# Defect formation energy and density of states near the Fermi level in a set of hydrogen interstitials in crystals that contain carbon

This table collects PBE results for the defect formation energy and density of states near the Fermi level of 17 hydrogen interstitials in crystals that contain carbon. I performed the calculations with VASP.

```
crystal,crystal structure,defect,defect formation energy (eV),DOS within 0.4 eV of the Fermi level (states/eV per atom)
Ti3WCN,Imm2,"H interstitial, cell of 31 atoms",-0.46,0.5
Ti8C5,R-3m,"H interstitial, cell of 27 atoms",-0.92,0.5
TiNb2CN2,P-3m1,"H interstitial, cell of 25 atoms",1.98,0.4
WSiC2,P6_3mc,"H interstitial, cell of 33 atoms",-0.12,0.4
HfTi2CN2,I4/mmm,"H interstitial, cell of 31 atoms",1.56,0.4
HfWCN,P3m1,"H interstitial, cell of 37 atoms",-0.26,0.3
NbMo2CN2,P3m1,"H interstitial, cell of 25 atoms",0.87,0.3
Ta3CN2,P-6m2,"H interstitial, cell of 25 atoms",0.03,0.3
HfTa3C4,R-3m,"H interstitial, +3% biaxial strain in the (111) plane, cell of 33 atoms",1.40,0.3
Hf4CN3,Pm-3m,"H interstitial, cell of 33 atoms",1.67,0.3
Zr4HfC2N3,R3m,"H interstitial, cell of 31 atoms",1.25,0.3
Hf2CS,R-3m,"H interstitial, cell of 29 atoms",0.90,0.2
ZrHfCN,P4/mmm,"H interstitial, cell of 33 atoms",1.49,0.2
Ge3C,P3m1,"H interstitial, cell of 37 atoms",-0.15,0.2
MoC,WC type,"H interstitial, cell of 37 atoms",0.66,0.2
Si2GeC,P3m1,"H interstitial, cell of 37 atoms",0.37,0.2
Si11C,Pm,"H interstitial, cell of 25 atoms",-0.21,0.1
```

I find the highest defect formation energy for the H interstitial in TiNb2CN2 and the lowest for the H interstitial in Ti8C5, at 1.98 eV and -0.92 eV respectively. Within this table, the defect formation energy and the density of states near the Fermi level appear to be unrelated. I find a mean defect formation energy of -0.28 eV for the 3 crystals that contain tungsten, and of 0.78 eV for all others.